For this table I ran SIESTA with PBEsol on 13 films that contain silicon and took their density of states near the Fermi level and work function from the output. Before these calculations I had relaxed the crystal structures with LDA.

| crystal | crystal structure | film | DOS within 0.2 eV of the Fermi level (states/eV per atom) | work function (eV) |
|---|---|---|---|---|
| Co2NiSi6(11-20) | P-3m1 | 7.5 Å | 0.515 | 4.9 |
| TiSi(100) | Pnma | 12.8 Å | 0.502 | 2.7 |
| SrCuAgSi(11-20) | R3m | 8.4 Å | 0.315 | 3.2 |
| ScCoSi(010) | Pnma | 3.9 Å | 0.902 | 3.2 |
| Ni2SiGe(010) | Pmc2_1 | 11.2 Å | 0.502 | 4.2 |
| NiSi(100) | Pnma | 5.0 Å | 0.719 | 4.8 |
| Ni2PdPtSi2(11-20) | P3m1 | 5.8 Å | 0.529 | 4.9 |
| ZrTiSi4(010) | Pmmn | 3.6 Å | 0.425 | 4.0 |
| Si2Ge2SnC(100) | Imm2 | 5.6 Å | 0.299 | 4.8 |
| TiMoSi4(110) | F222 | 8.0 Å | 0.494 | 4.1 |
| SiGe2C(11-20) | R3m | 8.8 Å | 0.297 | 4.5 |
| NbSiC2(10-10) | P6_3mc | 13.8 Å | 0.277 | 4.6 |
| Pd2Si(10-10) | P-62m | 22.2 Å | 0.207 | 4.7 |

I can't find any clear relation between density of states near the Fermi level and work function in this table. The 3 crystals that contain carbon have a mean density of states near the Fermi level of 0.291 states/eV per atom. For the others it is 0.511 states/eV per atom.